**Calculated band gap, density and mean nearest-neighbour distance of crystals that contain cadmium**

Listed below are the band gap, density and mean nearest-neighbour distance of 20 crystals that contain cadmium. None of the values is taken from experiment: each was calculated with PBEsol, with VASP used for the runs.

| crystal | band gap (eV) | density (g/cm³) | mean nearest-neighbour distance (Å) |
|---|---|---|---|
| Cd3Ag2Au3Pd4 (P-3m1) | 0.00 | 13.11 | 2.750 |
| CdAg5Pb2 (Pmm2) | 0.00 | 11.06 | 2.911 |
| CdCu2Pb (Heusler) | 0.00 | 10.49 | 2.843 |
| Cd2SeO (R-3m) | 0.00 | 7.63 | 2.524 |
| CdSn2Pb3Te6 (Cmmm) | 0.00 | 7.60 | 3.097 |
| ZnCdO2 (I4_1/amd) | 0.00 | 7.58 | 2.095 |
| CdHgPbTe2Se (Cm) | 0.59 | 7.30 | 2.752 |
| Cd2Hg2SeS3 (Cm) | 0.00 | 6.39 | 2.552 |
| Mg3Cd5 (P3m1) | 0.00 | 6.26 | 3.033 |
| Cd5HgTe5Se (Cm) | 0.27 | 6.16 | 2.756 |
| Cd3Cu3P4 (P-43m) | 0.00 | 5.93 | 2.437 |
| Zn3Cd2Te5 (R3m) | 0.76 | 5.79 | 2.666 |
| Cd3Te2S (I-4m2) | 0.50 | 5.61 | 2.685 |
| CdSeO4 (Pmn2_1) | 2.04 | 5.19 | 1.762 |
| Mg3ZnCd4Te8 (I-4m2) | 1.18 | 5.05 | 2.744 |
| Mg2CdSnO4 (Imm2) | 0.75 | 4.46 | 2.042 |
| Mg3CdI2N2 (Cmm2) | 0.97 | 4.40 | 2.266 |
| RbYCdN2 (P222) | 0.31 | 4.34 | 2.473 |
| Mg2ZnCd3Se2S4 (P3m1) | 1.49 | 4.21 | 2.470 |
| KYCdN2 (P-4m2) | 0.15 | 4.07 | 2.446 |

If the crystals that contain magnesium are taken separately, 5 in number, their mean band gap is found to be 0.88 eV, compared with 0.31 eV for the remainder. A tendency can be seen in the table: where the density is higher, the band gap is usually smaller. The trend does not hold for Zn3Cd2Te5 and KYCdN2: although Zn3Cd2Te5 has the higher density of the two (5.79 g/cm³ against 4.07 g/cm³), its band gap of 0.76 eV is larger than the 0.15 eV of KYCdN2.